Calculated Debye temperature and mean nearest-neighbour distance of crystals of space group Pmm2

Calculated values of Debye temperature and mean nearest-neighbour distance are given for 6 crystals of space group Pmm2. All calculations were carried out in LAMMPS 22 Jul 2025 at the rigid-ion Morse level.

```
crystal        elastic Debye temperature (K)  mean nearest-neighbour distance (Å)
BaCaZr2O6                             574.48                               2.2135
Ca2ZrSnO6                             555.97                               2.1359
Zr4Ti3SnO16                           680.89                               2.0210
Zr4TiSn3O16                           641.54                               2.0432
TiSi2Ge4SnO16                         774.13                               1.8619
BaSrZrSnO6                            538.39                               2.2205
```

The Debye temperatures range from 538.39 K for BaSrZrSnO6 to 774.13 K for TiSi2Ge4SnO16. An inverse relation between mean nearest-neighbour distance and Debye temperature is observed: a larger mean nearest-neighbour distance mostly goes with a lower Debye temperature. This does not hold for BaCaZr2O6 compared with Ca2ZrSnO6. With a larger mean nearest-neighbour distance, 2.2135 Å versus 2.1359 Å, BaCaZr2O6 nonetheless has a higher Debye temperature, 574.48 K versus 555.97 K. Averaged over the 3 crystals that contain titanium, the Debye temperature is 698.85 K. For the remaining crystals the mean is 556.28 K.